The table lists the surface energy and mean nearest-neighbour distance of 11 films with (110) faces, calculated with SevenNet-l3i5 in SevenNet 0.13.0.

| crystal | crystal structure | film | surface energy (J/m²) | mean nearest-neighbour distance (Å) |
|---|---|---|---|---|
| MgSc2Al(110) | Heusler | 9.7 Å | 0.9 | 2.950 |
| Ti(110) | fcc | 17.2 Å | 1.4 | 2.807 |
| CdSnAs2(110) | I-42d | 8.6 Å | 0.4 | 2.633 |
| CdSe(110) | zinc blende | 8.8 Å | 0.3 | 2.630 |
| TiVSi4(110) | F222 | 4.0 Å | 1.7 | 2.582 |
| TiCoBi(110) | half-Heusler | 6.3 Å | 1.3 | 2.504 |
| CdGeAs2(110) | I-42d | 4.2 Å | 0.4 | 2.452 |
| ScN(110) | rock salt | 8.0 Å | 2.6 | 2.168 |
| TaAlO4(110) | I4_1md | 6.9 Å | 1.0 | 1.890 |
| TiO2(110) | P4_2/mnm | 6.5 Å | 0.3 | 1.863 |
| YAsO4(110) | I4_1/amd | 10.0 Å | 0.8 | 1.818 |

For the 3 crystals that contain cadmium, the surface energy averages 0.4 J/m², compared with 1.2 J/m² for the rest. The data give no clear link between the mean nearest-neighbour distance and the surface energy.